# Table of minimum direct gaps: crystals that contain hydrogen

Calculated with r2SCAN in Quantum ESPRESSO: minimum direct gaps of 17 crystals that contain hydrogen. These calculations used structures already relaxed with PBE. The formula alone gives the mean atomic mass. It is not an output of the calculations.

```json
[
  {"crystal": "TaHO2 (P4/mmm)", "mean atomic mass (u)": 53.5, "minimum direct gap (eV)": 1.55},
  {"crystal": "Sr2H3I (P-3m1)", "mean atomic mass (u)": 50.9, "minimum direct gap (eV)": 3.30},
  {"crystal": "CsHSO4 (P2_1/c)", "mean atomic mass (u)": 32.9, "minimum direct gap (eV)": 5.93},
  {"crystal": "CuH (wurtzite)", "mean atomic mass (u)": 32.3, "minimum direct gap (eV)": 1.84},
  {"crystal": "RbKH2 (P4/mmm)", "mean atomic mass (u)": 31.6, "minimum direct gap (eV)": 3.26},
  {"crystal": "NaNb2HO6 (R3)", "mean atomic mass (u)": 30.6, "minimum direct gap (eV)": 3.32},
  {"crystal": "ZnCdH4 (Cmmm)", "mean atomic mass (u)": 30.3, "minimum direct gap (eV)": 1.92},
  {"crystal": "LiAgH2 (Pmn2_1)", "mean atomic mass (u)": 29.2, "minimum direct gap (eV)": 2.38},
  {"crystal": "SrReH9 (P6_3/mmc)", "mean atomic mass (u)": 25.7, "minimum direct gap (eV)": 4.14},
  {"crystal": "CaHClO (P6_3mc)", "mean atomic mass (u)": 23.1, "minimum direct gap (eV)": 5.84},
  {"crystal": "CaReH9 (P6_3/mmc)", "mean atomic mass (u)": 21.4, "minimum direct gap (eV)": 3.72},
  {"crystal": "LiHS (Pmc2_1)", "mean atomic mass (u)": 13.3, "minimum direct gap (eV)": 3.92},
  {"crystal": "NaHO (Cmcm)", "mean atomic mass (u)": 13.3, "minimum direct gap (eV)": 3.36},
  {"crystal": "PH4F (P6_3mc)", "mean atomic mass (u)": 9.0, "minimum direct gap (eV)": 6.25},
  {"crystal": "MgH2 (rutile)", "mean atomic mass (u)": 8.8, "minimum direct gap (eV)": 5.23},
  {"crystal": "LiHO (Pmc2_1)", "mean atomic mass (u)": 8.0, "minimum direct gap (eV)": 5.12},
  {"crystal": "H4NF (P6_3mc)", "mean atomic mass (u)": 6.2, "minimum direct gap (eV)": 6.78}
]
```

Of all entries, H4NF shows the largest minimum direct gap (6.78 eV) and TaHO2 the smallest (1.55 eV). Mostly, the minimum direct gap is smaller in crystals whose mean atomic mass is higher. CsHSO4 and NaHO go against this. CsHSO4 has the higher mean atomic mass (32.9 u against 13.3 u), yet its minimum direct gap is larger: 5.93 eV against 3.36 eV. Similar mean atomic mass does not mean similar minimum direct gap. For CsHSO4 and CuH, the mean atomic mass is 32.9 u and 32.3 u, the minimum direct gap 5.93 eV and 1.84 eV.